**Calculated values: volume per atom, elastic constant C12 and maximum zone-centre phonon frequency without LO shift of crystals of the Cu3Au type that contain silver**

Below are 12 crystals of the Cu3Au type that contain silver with their volume per atom, elastic constant C12 and maximum zone-centre phonon frequency without LO shift. The values come from calculations with PBEsol, run in VASP 6.6.1. The mean atomic mass comes from the chemical formula, not from the calculations.

| crystal | volume per atom (Å³) | C12 (GPa) | mean atomic mass (u) | max. phonon at Γ, no LO shift (cm⁻¹) |
|---|---|---|---|---|
| Al3Ag | 16.41 | 61.06 | 47.20 | 286 |
| Fe3Ag | 12.58 | 161.48 | 68.85 | 278 |
| Cu3Ag | 12.73 | 132.79 | 74.63 | 233 |
| MgAg3 | 16.98 | 83.69 | 86.98 | 227 |
| MnAg3 | 16.32 | 102.77 | 94.64 | 185 |
| ZnAg3 | 15.99 | 104.87 | 97.25 | 179 |
| AgMo3 | 15.39 | 214.80 | 98.93 | 236 |
| AgRu3 | 14.11 | 203.07 | 102.77 | 225 |
| InAg3 | 17.74 | 95.50 | 109.61 | 157 |
| TaAg3 | 17.14 | 145.65 | 126.14 | 140 |
| Ag3Pt | 16.08 | 138.88 | 129.67 | 188 |
| Ag3Hg | 17.62 | 99.27 | 131.05 | 152 |

Of these crystals, AgMo3 has the highest elastic constant C12, at 214.80 GPa. Al3Ag has the lowest elastic constant C12, at 61.06 GPa. In general, the higher the elastic constant C12, the smaller the volume per atom.

TaAg3 and MnAg3 go against this. The elastic constant C12 of TaAg3 is higher, 145.65 GPa against 102.77 GPa. Yet its volume per atom is larger, 17.14 Å³ against 16.32 Å³. Ag3Hg and Al3Ag likewise do not follow the tendency. With 99.27 GPa, the elastic constant C12 of Ag3Hg is higher than the 61.06 GPa of Al3Ag. Its volume per atom of 17.62 Å³ is nonetheless larger than 16.41 Å³.